**Change in volume per atom, substitution energy and gap between filled and empty levels of nitrogen-doped crystals that contain oxygen**

Here we look at 8 nitrogen-doped crystals that contain oxygen. For each one, the table gives the change in volume per atom, substitution energy and gap between filled and empty levels, calculated with PBE using the unnamed plane-wave code.

| crystal | crystal structure | defect | change in volume (%) | substitution energy (eV) | gap between filled and empty levels (eV) |
|---|---|---|---|---|---|
| Zr2TeSO2 | P2_1 | N-doped, cell of 24 atoms | 2.1 | 1.963 | 0.000 |
| ScAlO3 | R32 | N-doped, cell of 40 atoms | 0.6 | 5.588 | 0.802 |
| Mg2CdO3 | P-3m1 | N-doped, cell of 24 atoms | 0.7 | 5.090 | 0.000 |
| Sc2O3 | R-3c | N-doped, cell of 40 atoms | 0.6 | 5.532 | 0.788 |
| MgZn3O4 | R-3m | N-doped, cell of 32 atoms | 0.0 | 4.429 | 0.000 |
| SiO2 | P1 | N-doped, cell of 24 atoms | 0.7 | 5.295 | 0.914 |
| Lu2TaNbO8 | P2 | N-doped, cell of 24 atoms | 0.0 | 5.199 | 0.705 |
| InGaZnO4 | R3m | N-doped, cell of 28 atoms | 0.4 | 4.890 | 0.000 |

There is a tendency in the table: where the substitution energy is higher, the gap between filled and empty levels is usually larger as well. It is a tendency, not a strict law, so some crystals may not follow it. N-doped ScAlO3 does not follow this pattern. Its substitution energy of 5.588 eV is higher than the 5.295 eV of N-doped SiO2, yet its gap between filled and empty levels, 0.802 eV, is smaller than that of N-doped SiO2 (0.914 eV).

The defect energies below assume that atoms are exchanged with the pure elements. The defects themselves are neutral.